### Values of maximum atomic spin moment and bulk modulus for crystals that contain titanium

Calculated maximum atomic spin moment and bulk modulus are given here for 10 crystals that contain titanium. The method is PBEsol, and the program is the unnamed code.

| crystal | structure | max. spin moment of an atom (μB) | bulk modulus (GPa) |
|---|---|---|---|
| MgTi2O4 | spinel | 0.09 | 184.1 |
| Ti2Al5Ag | Amm2 | 0.16 | 113.9 |
| Ti2AlAg | I4/mmm | 0.24 | 122.1 |
| Ti6NbCu4Mo | Pmmm | 0.57 | 143.8 |
| TiZn2 | cubic Laves | 0.80 | 121.5 |
| Ti3Ag5 | Amm2 | 1.05 | 123.5 |
| Ti4Al3CoCu8 | P4/mmm | 1.28 | 144.1 |
| Ca2TiMn2O8 | C2/m | 2.34 | 143.4 |
| TiMnRh2 | Heusler | 3.66 | 207.1 |
| TiMnF6 | R-3 | 4.29 | 11.5 |

Of the crystals in the table, TiMnRh2 has the highest bulk modulus, at 207.1 GPa. The lowest bulk modulus belongs to TiMnF6, at 11.5 GPa. Across this table, knowing the maximum atomic spin moment of a crystal says little about its bulk modulus.